For 11 crystals of space group I4/mmm, minimum direct gaps were computed with PBE0@PBE, using GPAW, and are collected below. The geometries used here come from an earlier relaxation with PBE. Unlike the other columns, the mean atomic mass was not obtained from the calculations. It follows from the formula.

\begin{tabular}{lrr}
\hline
crystal & mean atomic mass (u) & minimum direct gap (eV) \\
\hline
Y2TeO2 & 67.48 & 3.759 \\
Na2HgO2 & 55.71 & 4.061 \\
NaLiO & 15.31 & 4.034 \\
Ba2HfO4 & 73.88 & 6.000 \\
BaSr2Hf4PbO12 & 71.29 & 5.868 \\
Ba2HfS4 & 83.06 & 2.655 \\
BaO2 & 56.44 & 4.746 \\
Ba2SnO4 & 65.34 & 5.102 \\
Cs2HgO2 & 99.68 & 4.348 \\
Ta2O5 & 63.13 & 4.099 \\
Li2CN2 & 10.78 & 5.572 \\
\hline
\end{tabular}

Plotted against each other, minimum direct gap and mean atomic mass scatter without a clear trend in this set. Looking down the minimum direct gap column, the values run from 2.655 eV for Ba2HfS4 to 6.000 eV for Ba2HfO4.